Distance to the site's neighbours and change in volume per atom of point defects in crystals that contain oxygen

This table covers 8 point defects in crystals that contain oxygen. The columns give distance to the site's neighbours and change in volume per atom, calculated with TM in VASP 6.6.1.

```
crystal  crystal structure                      defect  mean distance to neighbours (Å)  change in volume (%)
HfSiO4            I4_1/amd  Cd-doped, cell of 36 atoms                             2.32                 1.833
Bi2SeO2             I4/mmm                      10% In                             2.27                -1.161
Ta2O5                 Cmmm   Y-doped, cell of 28 atoms                             2.23                 2.292
LiNbO2            P6_3/mmc                    12.5% Na                             2.20                 2.193
CoPtO2                R-3m  Se-doped, cell of 28 atoms                             2.03                 3.652
SrBi2O6              P-31m  Ti-doped, cell of 27 atoms                             1.98                -2.387
SrTiO3    cubic perovskite  Mo-doped, cell of 40 atoms                             1.97                 0.721
WO3                 P6/mmm                    11.1% Si                             1.78                 0.493
```

Here the distance to the site's neighbours says little about the change in volume per atom. No clear trend is seen. Cd-doped HfSiO4 has the largest distance to the site's neighbours in the table, 2.32 Å. The smallest distance to the site's neighbours belongs to WO3 with 11.1% Si, with 1.78 Å.